I ran MACE-MPA-0 calculations in MACE 0.3.16 for 9 crystals of space group Imma, and the table collects their formation energy, density and mean nearest-neighbour distance.

```
crystal    formation energy (eV/atom)  density (g/cm³)  mean nearest-neighbour distance (Å)
LuZr2AlO7                     −3.1034            6.028                                 2.08
GaInCdO4                      −1.6836            6.521                                 2.08
Al2CdS2O2                     −1.6081            4.297                                 2.16
RuPbO3                        −1.0926            9.268                                 2.12
ScInFeS4                      −0.9002            3.833                                 2.41
LuGaGe                        −0.3795            8.923                                 2.84
LuGaSn                        −0.3190            8.517                                 2.89
LuGaPb                        −0.1726            9.903                                 2.92
NiIr                           0.0626           16.086                                 2.60
```

- Formation energy ranges from −3.1034 eV/atom for LuZr2AlO7 up to 0.0626 eV/atom for NiIr.
- I see a general tendency for a larger mean nearest-neighbour distance to go with a higher formation energy.
- LuGaSn does not fit the trend. Compared with NiIr, its mean nearest-neighbour distance is larger (2.89 Å against 2.60 Å), while its formation energy is lower (−0.3190 eV/atom against 0.0626 eV/atom).
- In the series LuGaGe −0.3795 eV/atom, LuGaSn −0.3190 eV/atom, LuGaPb −0.1726 eV/atom, only one element changes, moving down its group, and the formation energy goes up every time.